Table of Fermi velocity, mean nearest-neighbour distance, density of states near the Fermi level and formation energy for crystals that contain mercury

The data set covers 6 crystals that contain mercury. Their Fermi velocity, mean nearest-neighbour distance, density of states near the Fermi level and formation energy are computed values, from PBEsol calculations run in the unnamed code.

```json
[
  {"crystal": "Hg2C", "structure": "antifluorite", "mean Fermi velocity (×10⁵ m/s)": 4.62, "mean nearest-neighbour distance (Å)": 2.5694, "DOS within 0.2 eV of the Fermi level (states/eV per atom)": 0.33, "formation energy (eV/atom)": 1.52},
  {"crystal": "HgSe", "structure": "P6_3/mmc", "mean Fermi velocity (×10⁵ m/s)": 2.57, "mean nearest-neighbour distance (Å)": 2.6240, "DOS within 0.2 eV of the Fermi level (states/eV per atom)": 0.41, "formation energy (eV/atom)": -0.10},
  {"crystal": "ZnHgTeS", "structure": "P4/mmm", "mean Fermi velocity (×10⁵ m/s)": 8.29, "mean nearest-neighbour distance (Å)": 2.7276, "DOS within 0.2 eV of the Fermi level (states/eV per atom)": 0.32, "formation energy (eV/atom)": -0.08},
  {"crystal": "TiHgPt2", "structure": "Heusler", "mean Fermi velocity (×10⁵ m/s)": 4.61, "mean nearest-neighbour distance (Å)": 2.7641, "DOS within 0.2 eV of the Fermi level (states/eV per atom)": 0.68, "formation energy (eV/atom)": -0.47},
  {"crystal": "HgPbSeS", "structure": "P4/mmm", "mean Fermi velocity (×10⁵ m/s)": 7.25, "mean nearest-neighbour distance (Å)": 2.8322, "DOS within 0.2 eV of the Fermi level (states/eV per atom)": 0.23, "formation energy (eV/atom)": -0.26},
  {"crystal": "AgHgI2", "structure": "P3m1", "mean Fermi velocity (×10⁵ m/s)": 2.12, "mean nearest-neighbour distance (Å)": 2.8476, "DOS within 0.2 eV of the Fermi level (states/eV per atom)": 0.94, "formation energy (eV/atom)": -0.18}
]
```

The highest formation energy in the table belongs to Hg2C (1.52 eV/atom), and the lowest to TiHgPt2 (-0.47 eV/atom). Crystals with a higher formation energy generally have a smaller mean nearest-neighbour distance, although the pattern is not without exceptions. One counter-example is AgHgI2, whose formation energy of -0.18 eV/atom is higher than the -0.47 eV/atom of TiHgPt2. Even so, its mean nearest-neighbour distance is larger, at 2.8476 Å compared with 2.7641 Å.